Unnamed-code calculations with PBEsol gave the volume per atom, electronic permittivity and density of the 8 crystals that contain phosphorus in the table. The mean atomic mass is not a calculated result but follows from the formula.

```
crystal       structure  volume per atom (Å³)  electronic relative permittivity  mean atomic mass (u)  density (g/cm³)
Al3Ga2InAsP5         Cm                 21.50                             9.692                 47.08             3.64
Mg2GeSnP4           I-4                 23.37                             9.621                 45.48             3.23
Al3As2P          Cmc2_1                 22.00                             9.157                 43.63             3.29
GaAlP2             P3m1                 20.30                             9.443                 39.66             3.24
Zn2GaPN4            I-4                 10.55                             5.568                 35.94             5.65
Al4AsP3            Amm2                 21.03                             8.585                 34.47             2.72
Na2CuPS4            I-4                 20.46                             5.716                 33.59             2.73
Li2PNO2          Cmc2_1                  9.55                             3.027                 15.14             2.63
```

- The electronic permittivity ranges from 3.027 for Li2PNO2 to 9.692 for Al3Ga2InAsP5.
- On the whole, the electronic permittivity is higher for crystals whose mean atomic mass is higher.
- An exception: Al3As2P has a higher mean atomic mass than GaAlP2 (43.63 u against 39.66 u), yet its electronic permittivity is lower (9.157 against 9.443).
- Mean electronic permittivity: 9.219 for the 4 crystals that contain aluminium, 5.983 for the remaining ones.